Point defects in crystals that contain carbon compared by density of states near the Fermi level and maximum shift of a host atom

The table lists the density of states near the Fermi level and maximum shift of a host atom of 6 point defects in crystals that contain carbon, calculated with PBEsol in the unnamed code.

```
crystal    crystal structure                                      defect  DOS within 0.4 eV of the Fermi level (states/eV per atom)  max. shift of a host atom (Å)
Si3Ge3SnC               Pmm2                 C vacancy, cell of 31 atoms                                                        0.3                          0.721
Si2Ge3C                 P3m1          Ge-on-C antisite, cell of 54 atoms                                                        0.1                          0.313
VSiC2                   P3m1   C vacancy (site 1 of 6), cell of 47 atoms                                                        0.4                          0.210
Hf2Ti2C3N               R-3m                 N vacancy, cell of 31 atoms                                                        0.2                          0.087
Ta2Nb4C3                  Cm  Nb vacancy (site 1 of 4), cell of 26 atoms                                                        0.5                          0.077
Ta2CN                 Cmc2_1           C-on-N antisite, cell of 32 atoms                                                        0.5                          0.013
```

Crystals with a larger maximum shift of a host atom tend to have a lower density of states near the Fermi level. The C vacancy in Si3Ge3SnC runs against this trend: its maximum shift of a host atom is larger than that of the Ge-on-C antisite in Si2Ge3C (0.721 Å against 0.313 Å), yet its density of states near the Fermi level, at 0.3 states/eV per atom, is higher than the 0.1 states/eV per atom of the Ge-on-C antisite in Si2Ge3C.